This table gives Fermi velocity, lattice parameter a and density of states near the Fermi level for 8 crystals with the fcc structure. None of these values are measured. They come from r2SCAN calculations carried out in GPAW 26.7.0.

| crystal | mean Fermi velocity (×10⁵ m/s) | a (Å) | DOS within 0.2 eV of the Fermi level (states/eV per atom) |
|---|---|---|---|
| Sn | 15.643 | 4.7741 | 0.5 |
| Ag | 14.677 | 4.1107 | 0.3 |
| V | 3.587 | 3.8168 | 1.5 |
| Mg | 11.117 | 4.4995 | 0.4 |
| Hf | 4.542 | 4.4865 | 1.4 |
| Sc | 2.833 | 4.6513 | 1.9 |
| Ba | 2.248 | 6.4713 | 1.5 |
| Y | 3.352 | 5.0936 | 1.7 |

The Fermi velocity and the density of states near the Fermi level tend to move in opposite directions here: a higher Fermi velocity usually comes with a lower density of states near the Fermi level. Compare Y with Ba. Although Y has the higher Fermi velocity (3.352 ×10⁵ m/s versus 2.248 ×10⁵ m/s), its density of states near the Fermi level of 1.7 states/eV per atom is higher than the 1.5 states/eV per atom of Ba. Of all the crystals listed, Sn has the highest Fermi velocity, at 15.643 ×10⁵ m/s. The lowest value belongs to Ba, at 2.248 ×10⁵ m/s.